Crystals of space group Imm2: mean nearest-neighbour distance and minimum optical phonon frequency

The table below gives the mean nearest-neighbour distance and minimum optical phonon frequency of 7 crystals of space group Imm2, calculated with MACE-MPA-0 in MACE.

```
crystal     mean nearest-neighbour distance (Å)  min. optical phonon at Γ (cm⁻¹)
In7Sb4P3                                   2.71                             30.2
Hf2Al3C2N3                                 2.13                            -98.5
AlBi3O6                                    2.09                           -130.4
ZrSi2SnC2                                  2.08                             58.2
CrMo2CN2                                   2.07                           -141.6
HfTiGeO6                                   2.05                           -235.2
TiSi2SnC2                                  2.04                             68.1
```

Across these crystals, the minimum optical phonon frequency and the mean nearest-neighbour distance vary without any clear relation to each other. The minimum optical phonon frequency is highest for TiSi2SnC2 and lowest for HfTiGeO6, at 68.1 cm⁻¹ and -235.2 cm⁻¹. For the phonon frequencies in the table, a minus sign marks an imaginary frequency. A structure with such a frequency is not stable as it stands. Please bear in mind that some of these crystals exist only on paper, and calculations of this kind cannot show whether all of them can be made.